**Crystals of space group Pmmn: Debye temperature, longitudinal speed of sound, density and Poisson's ratio**

In this section we look at 10 crystals of space group Pmmn, whose Debye temperature, longitudinal speed of sound, density and Poisson's ratio were calculated with PBEsol in VASP and are given in the table below.

```
crystal,elastic Debye temperature (K),longitudinal speed of sound (km/s),density (g/cm³),Poisson's ratio
ZrHfN2,576.6,6.812,10.682,0.247
NiSi,519.3,6.773,6.371,0.318
MgCdO2,503.6,6.297,6.207,0.294
PtRu5,490.8,6.357,14.272,0.277
CoCu,438.5,5.646,9.382,0.319
AlCu,419.9,5.759,5.683,0.317
AlAg,324.1,4.829,6.957,0.326
Na4SeS,307.4,4.657,2.317,0.249
CuAg,259.4,4.256,10.028,0.381
Ta2S5,164.6,2.725,4.646,0.290
```

We can see a general tendency here: where the Debye temperature is higher, the longitudinal speed of sound is mostly higher as well. The tendency does not hold for MgCdO2 and PtRu5. With a higher Debye temperature (503.6 K against 490.8 K), MgCdO2 still has a lower longitudinal speed of sound (6.297 km/s against 6.357 km/s). In the table, ZrHfN2 has the highest longitudinal speed of sound and Ta2S5 the lowest, with values of 6.812 km/s and 2.725 km/s respectively.